Crystals of space group Cmmm that contain oxygen and their maximum zone-centre phonon frequency without LO shift and Debye temperature

For 19 crystals of space group Cmmm that contain oxygen, we calculated the maximum zone-centre phonon frequency without LO shift and Debye temperature with PBE as implemented in VASP 6.6.1.

```
crystal    max. phonon at Γ, no LO shift (cm⁻¹)  elastic Debye temperature (K)
Mg3ZnO4                                  546.33                          739.7
BiVO4                                    665.56                          418.0
IrRu3O8                                  687.32                          534.0
IrWO4                                    716.73                          436.6
GeSn3O8                                  727.47                          543.6
HfSnO4                                   738.41                          495.4
HfWO4                                    743.11                          424.2
GeSnO4                                   744.27                          585.8
YNbO4                                    763.48                          542.5
VGaO4                                    765.84                          650.6
SrCaHf2O6                                767.01                          515.0
MnGeO4                                   771.75                          654.7
SiGeSn2O8                                774.19                          642.3
VAlO4                                    789.95                          823.2
NbAlO4                                   799.44                          739.4
ZrSiO4                                   813.42                          758.4
TiSiO4                                   826.57                          926.3
MnSiO4                                   829.37                          893.6
HfSiO4                                   831.67                          648.5
```

A higher maximum zone-centre phonon frequency without LO shift generally goes with a higher Debye temperature, although not in every case. SrCaHf2O6 and Mg3ZnO4 run against this tendency. SrCaHf2O6 has the higher maximum zone-centre phonon frequency without LO shift of the two (767.01 cm⁻¹ against 546.33 cm⁻¹), yet its Debye temperature is lower (515.0 K against 739.7 K). The series TiSiO4 826.57 cm⁻¹, ZrSiO4 813.42 cm⁻¹, HfSiO4 831.67 cm⁻¹ replaces one element by the next one down its group. The maximum zone-centre phonon frequency without LO shift does not follow this order in a single direction. Across the table, the maximum zone-centre phonon frequency without LO shift spans from 546.33 cm⁻¹ for Mg3ZnO4 up to 831.67 cm⁻¹ for HfSiO4.